**A table of density, mean nearest-neighbour distance and formation energy for crystals that contain arsenic**

This table collects calculated values for 8 crystals that contain arsenic. The properties shown are density, mean nearest-neighbour distance and formation energy, and every value comes from PBEsol calculations in VASP 6.6.1.

| crystal | structure | density (g/cm³) | mean nearest-neighbour distance (Å) | formation energy (eV/atom) |
|---|---|---|---|---|
| Al3InAsN3 | P3m1 | 4.56 | 2.00 | −0.60 |
| Sr3Zn6Sb2As4 | C2/m | 5.68 | 2.65 | −0.58 |
| ScAlGa4In2As8 | Pm | 4.95 | 2.48 | −0.31 |
| AlGa2As2N | Imm2 | 5.08 | 2.21 | −0.31 |
| Ga6As5P | P3m1 | 5.13 | 2.42 | −0.31 |
| Al2In4SbAs5 | Cm | 5.11 | 2.56 | −0.21 |
| TaZn2SbAs4 | Pmm2 | 6.15 | 2.48 | 0.09 |
| Cd3BiAs | Cmme | 7.52 | 2.77 | 0.14 |

The crystal with the largest mean nearest-neighbour distance is Cd3BiAs (2.77 Å), and the one with the smallest mean nearest-neighbour distance is Al3InAsN3 (2.00 Å). The density and the mean nearest-neighbour distance tend to go together here. In most cases, a crystal whose density is higher also has a mean nearest-neighbour distance that is larger, although there can be exceptions. We can see an exception when we compare Ga6As5P with ScAlGa4In2As8. Ga6As5P has the higher density (5.13 g/cm³ against 4.95 g/cm³), and yet its mean nearest-neighbour distance of 2.42 Å is smaller than the 2.48 Å of ScAlGa4In2As8.